We report the change in volume per atom, distance to the site's neighbours and substitution energy of 8 phosphorus-doped crystals, calculated at the PBEsol level with VASP.

| crystal | crystal structure | defect | change in volume (%) | mean distance to neighbours (Å) | substitution energy (eV) |
|---|---|---|---|---|---|
| GaN | wurtzite | P-doped, cell of 36 atoms | 3.4 | 2.207 | 2.3 |
| TaNb3N4 | Cm | P-doped, cell of 24 atoms | 4.0 | 2.350 | 2.8 |
| Hf3Al2WC2 | P3m1 | P-doped, cell of 32 atoms | 2.9 | 2.384 | 1.0 |
| Zr5HfN6 | Pmmm | P-doped, cell of 24 atoms | 4.3 | 2.454 | 3.2 |
| Zr2CN | R-3m | P-doped, cell of 28 atoms | 3.5 | 2.464 | 2.7 |
| MgCd2SeS2 | Cm | P-doped, −2.4% biaxial strain in the (11-20) plane, cell of 24 atoms | 0.3 | 2.473 | 2.5 |
| Cd3Se2S | R3 | P-doped, cell of 24 atoms | −0.1 | 2.492 | 2.2 |
| Si3Sn | R3m | P-doped, +3% biaxial strain in the (0001) plane, cell of 28 atoms | −0.7 | 2.531 | 0.3 |

Crystals with a higher substitution energy tend to have a larger change in volume per atom as well. Compared with P-doped GaN, P-doped MgCd2SeS2 has a higher substitution energy (2.5 eV versus 2.3 eV) and yet a smaller change in volume per atom (0.3 % versus 3.4 %). Substitution energies range from 0.3 eV for P-doped Si3Sn to 3.2 eV for P-doped Zr5HfN6. The 4 crystals that contain nitrogen have a mean substitution energy of 2.8 eV, the others 1.5 eV.

Here the defects carry no charge, and their energies assume atoms are exchanged with the pure elements.